We calculated the minimum optical phonon frequency and volume per atom of 17 crystals that contain hafnium with PET-MAD-S 1.6, running UPET 0.3.1, and the values are set out in the table below.

```
crystal            min. optical phonon at Γ (cm⁻¹)  volume per atom (Å³)
ScHfH4 (R-3m)                                171.9                  8.81
HfTaAlC (P-3m1)                               61.6                 15.28
HfTi5N6 (P-6m2)                               86.2                  9.83
HfTa2NbN4 (Cmmm)                            -260.4                 10.90
HfTi2MoN4 (I-4m2)                           -209.4                 10.19
HfWO5 (Pmm2)                                -134.1                 14.10
Hf2NbCN2 (Immm)                              123.6                 11.64
Hf4CdPd (C2/m)                                17.0                 20.37
HfPtGe2 (Pmn2_1)                              51.6                 18.02
Hf3Si2GeN8 (Pm)                             -127.6                 13.75
HfNbWN3 (Imm2)                               -95.0                 10.91
Hf2Ti2C3N (R3m)                               90.8                 11.18
HfTi2CN2 (Imm2)                              165.5                 10.55
HfTiNbN3 (Imm2)                              -56.8                 10.70
HfSnO4 (Cmmm)                                118.5                 12.32
HfTiSi2 (Pmmm)                               -79.1                 15.97
Hf3Ga2PC4 (R3m)                              -31.5                 12.80
```

The minimum optical phonon frequency and the volume per atom did not show any clear connection here. The values of the minimum optical phonon frequency spanned the range between HfTa2NbN4, with -260.4 cm⁻¹, and ScHfH4, with 171.9 cm⁻¹. Where the table gave a negative phonon frequency, the mode was imaginary in fact. Its presence meant that this form of the structure was not stable.